Work function and maximum atomic spin moment of films that contain nickel

The table below lists the work function and maximum atomic spin moment of 11 films that contain nickel, all calculated with optB88-vdW in SIESTA. Structure relaxation was done separately with PBEsol before the calculations shown here.

```
crystal	crystal structure	film	work function (eV)	max. spin moment of an atom (μB)
CoNiCu(100)	Imm2	3.7 Å	4.24	1.858
CoNiPt(010)	Imm2	8.9 Å	4.95	1.915
FeNi2(001)	P2/m	6.0 Å	4.88	2.874
Ba3Ni3Cl4F14(11-20)	–	11 Å, Cl at the surface	5.86	0.839
NiCu2Pt(010)	C2/m	3.9 Å	4.73	0.700
FeNiPt2(110)	Pmmm	6.5 Å	5.20	3.166
CoNi2(0001)	–	12 Å, Ni at the surface	4.91	1.666
FeNi(11-20)	WC type	8.6 Å	4.04	3.001
AlNi3(111)	Cu3Au type	4.1 Å	4.77	0.326
Co4NiPt2(100)	C2/m	4.2 Å	4.89	1.907
MnFeNiPd(110)	P4mm	3.8 Å	4.52	4.047
```

We could not find any clear connection between the maximum atomic spin moment and the work function in these crystals.